### Calculated volume per atom and formation energy of crystals of four elements

Listed below are the volume per atom and formation energy of 11 crystals of four elements. All values were calculated with rev-vdW-DF2 in Quantum ESPRESSO.

```
crystal      structure  volume per atom (Å³)  formation energy (eV/atom)
GaB5Sb3N3        P-6m2                 15.57                        1.16
Pt3MoTe2Se6       Pmm2                 21.94                       -0.10
PtSiSnC           P3m1                 16.43                        0.13
Sn4TeSeS2           Pm                 27.83                       -0.46
GaSbTe2Se          R3m                 28.12                       -0.20
Cd2Si2Sb3I3         Cm                 29.71                       -0.13
Si4Ge2PbC3         R3m                 15.25                        0.12
Mo3Ge2Sn2C3       P3m1                 17.58                        0.47
Pb3As4P2Cl4       P3m1                 26.91                       -0.17
BaSn2PbF8         C2/m                 19.00                       -2.79
ReW2MoTe8         Pmm2                 25.63                       -0.01
```

- A higher formation energy mostly goes with a smaller volume per atom.
- Against this tendency, Cd2Si2Sb3I3 has a higher formation energy than BaSn2PbF8 (-0.13 eV/atom and -2.79 eV/atom) and still a larger volume per atom (29.71 Å³ and 19.00 Å³).
- Likewise, Mo3Ge2Sn2C3 has a higher formation energy than Si4Ge2PbC3 (0.47 eV/atom vs. 0.12 eV/atom) but a larger volume per atom (17.58 Å³ vs. 15.25 Å³).
- Of all entries, GaB5Sb3N3 has the highest formation energy and BaSn2PbF8 the lowest formation energy, with 1.16 eV/atom and -2.79 eV/atom.
- The 3 crystals that contain lead have a mean formation energy of -0.95 eV/atom, the others one of 0.11 eV/atom.